Calculated defect formation energy and density of states near the Fermi level of point defects in crystals that contain nickel

Below are 10 point defects in crystals that contain nickel. The defect formation energy and density of states near the Fermi level in the table come from PBEsol calculations run in Quantum ESPRESSO 7.5.

| crystal | crystal structure | defect | defect formation energy (eV) | DOS within 0.4 eV of the Fermi level (states/eV per atom) |
|---|---|---|---|---|
| CoNi2Si6 | Immm | Si vacancy (next to 2 Co and 2 Ni), cell of 35 atoms | 2.0 | 0.2 |
| Al3Ni2Cu | Cmmm | Cu-on-Ni antisite, cell of 24 atoms | 0.9 | 0.3 |
| Al6CoNi2Ru3 | P-3m1 | Ru vacancy (site 2 of 2), cell of 35 atoms | 1.3 | 0.3 |
| Al5Ni2 | P6_3/mmc | Al-on-Ni antisite (12-fold site), cell of 28 atoms | 2.7 | 0.3 |
| MnNiSb | half-Heusler | Sb-on-Ni antisite, cell of 24 atoms | 4.2 | 0.5 |
| NiCu3 | Cmmm | Cu vacancy (next to 10 Cu and 2 Ni), cell of 31 atoms | 1.3 | 0.6 |
| TiAl2CoNi2 | Amm2 | Al vacancy (next to 4 Al, 4 Co, 4 Ni and 2 Ti), cell of 23 atoms | 3.0 | 0.7 |
| ZrZnNi4 | F-43m | Ni vacancy, cell of 23 atoms | 1.7 | 0.7 |
| Ta3Ni2Si | Fd-3m | Ta-on-Ni antisite, cell of 24 atoms | 1.9 | 0.9 |
| MnFeCo3Ni3 | R-3m | Co-on-Fe antisite, cell of 32 atoms | 0.2 | 1.1 |

For this set, knowing the density of states near the Fermi level tells you little about the defect formation energy.

These are neutral defects, and the energies assume exchange of atoms with the pure elements.